For 10 point defects in crystals that contain oxygen, the gap between filled and empty levels and maximum atomic spin moment were calculated with B3LYP using the unnamed code. The results are tabulated below. Structures used here came from an earlier relaxation with PBE.

| crystal | crystal structure | defect | gap between filled and empty levels (eV) | max. spin moment of an atom (μB) |
|---|---|---|---|---|
| NbVZnCdO7 | P1 | Al-doped, cell of 44 atoms | 2.546 | 0.701 |
| MgCoO2 | Pmn2_1 | Co-on-Mg antisite, cell of 32 atoms | 3.070 | 2.489 |
| ZrHfGe2O8 | I-4 | Bi-doped, cell of 24 atoms | 1.278 | 0.170 |
| MgGeO3 | C2/m | Mg vacancy, cell of 29 atoms | 1.031 | 0.624 |
| HfTiO4 | Cm | Hf vacancy (site 2 of 2), cell of 35 atoms | 1.085 | 0.715 |
| Ga3InO6 | R3 | Ga vacancy (site 1 of 3), cell of 39 atoms | 1.564 | 0.543 |
| MgZn2O3 | P3m1 | Au-doped, cell of 36 atoms | 0.000 | 0.353 |
| ScInSiGeO7 | P1 | P-doped, cell of 33 atoms | 2.435 | 0.359 |
| La2AlFeO6 | R-3 | Al vacancy, cell of 39 atoms | 2.717 | 1.677 |
| Mg2SiGeO6 | R3 | Al-doped, cell of 40 atoms | 0.000 | 0.082 |

Although the maximum atomic spin moment was almost equal for Au-doped MgZn2O3 and P-doped ScInSiGeO7 (0.353 μB, 0.359 μB), the gap between filled and empty levels was 0.000 eV for Au-doped MgZn2O3 and 2.435 eV for P-doped ScInSiGeO7. Crystals with a larger maximum atomic spin moment mostly had a larger gap between filled and empty levels as well.

One case ran the other way: the Hf vacancy in HfTiO4, with the larger maximum atomic spin moment (0.715 μB against 0.359 μB for P-doped ScInSiGeO7), had a gap between filled and empty levels of 1.085 eV, smaller than the 2.435 eV of P-doped ScInSiGeO7. For the Mg vacancy in MgGeO3 and Bi-doped ZrHfGe2O8 the tendency did not hold either. The maximum atomic spin moment was 0.624 μB for the Mg vacancy in MgGeO3 and 0.170 μB for Bi-doped ZrHfGe2O8, so the maximum atomic spin moment of the Mg vacancy in MgGeO3 was larger. The gap between filled and empty levels was 1.031 eV for the Mg vacancy in MgGeO3 and 1.278 eV for Bi-doped ZrHfGe2O8, so the gap between filled and empty levels of the Mg vacancy in MgGeO3 was smaller.